**Table of minimum direct gap and formation energy for crystals that contain tantalum**

For each of 12 crystals that contain tantalum, the table records the minimum direct gap and formation energy as calculated with PBEsol in the unnamed code.

```
crystal,structure,minimum direct gap (eV),formation energy (eV/atom)
Ta3NbSe10,Pm,0.8,-0.380
TaSbO5,I4mm,2.0,-1.903
TaAlPb2O6,Pmm2,1.5,-2.268
ScTaPb2O6,Pmm2,2.7,-2.404
Na2TaNbO6,P4/mmm,2.0,-2.609
K2TaNbO6,P4/mmm,2.0,-2.666
TaNbO5,P2_1/m,2.8,-2.787
MgTa2SiO8,P2,3.7,-2.845
TaAlO4,P2/c,3.9,-2.992
ScTaO4,P2_1,3.2,-3.252
Ba2YTaO6,C2/m,3.6,-3.268
LuTaO4,C2/c,4.1,-3.290
```

The formation energy is highest for Ta3NbSe10 and lowest for LuTaO4, the two values being -0.380 eV/atom and -3.290 eV/atom. As a rule, though not without exceptions, the crystals whose minimum direct gap is larger have the lower formation energy. One exception is ScTaPb2O6: its minimum direct gap of 2.7 eV is larger than the 2.0 eV of K2TaNbO6, but its formation energy, -2.404 eV/atom, is higher than that of K2TaNbO6, -2.666 eV/atom. Another exception concerns MgTa2SiO8 and ScTaO4. Of the two, MgTa2SiO8 has the larger minimum direct gap, 3.7 eV as opposed to 3.2 eV, whereas its formation energy is higher: -2.845 eV/atom for MgTa2SiO8 and -3.252 eV/atom for ScTaO4.